**Point defects in crystals that contain silicon: calculated change in volume per atom and maximum gap near the Fermi level**

We calculated the change in volume per atom and maximum gap near the Fermi level of 9 point defects in crystals that contain silicon with PBEsol, using GPAW 26.7.0, and the results are collected in the table.

```
crystal,crystal structure,defect,change in volume (%),max. gap near the Fermi level (eV)
Si,P6_3/mmc,"2.78% N, −1.5% biaxial strain in the (0001) plane",-1.83,0.207
Si4Ge,R-3m,4.17% Ga,0.53,0.256
Si3Ge4Sn,Pmm2,"Al-doped, cell of 32 atoms",0.62,0.221
Si3SnC4,P3m1,"Ge-doped, cell of 32 atoms",0.87,1.024
SiC,P6_3mc,"Ga-doped, cell of 48 atoms",0.91,1.642
Si5Ge3,Pmm2,"Sn-doped, cell of 32 atoms",1.43,0.254
Si5SnC6,Cm,8.33% B,1.52,1.564
SiGe,zinc blende,6.25% Bi,2.10,0.327
TiSiO4,P321,12.5% N,3.24,2.691
```

The change in volume per atom spans from -1.83 % for Si with 2.78% N up to 3.24 % for TiSiO4 with 12.5% N. The change in volume per atom and the maximum gap near the Fermi level tend to move together. A larger change in volume per atom usually comes with a larger maximum gap near the Fermi level, but not in every case. The tendency does not always hold. For SiGe with 6.25% Bi the change in volume per atom is 2.10 %, for Ga-doped SiC it is 0.91 %. The maximum gap near the Fermi level of SiGe with 6.25% Bi is 0.327 eV, which is smaller than the 1.642 eV of Ga-doped SiC.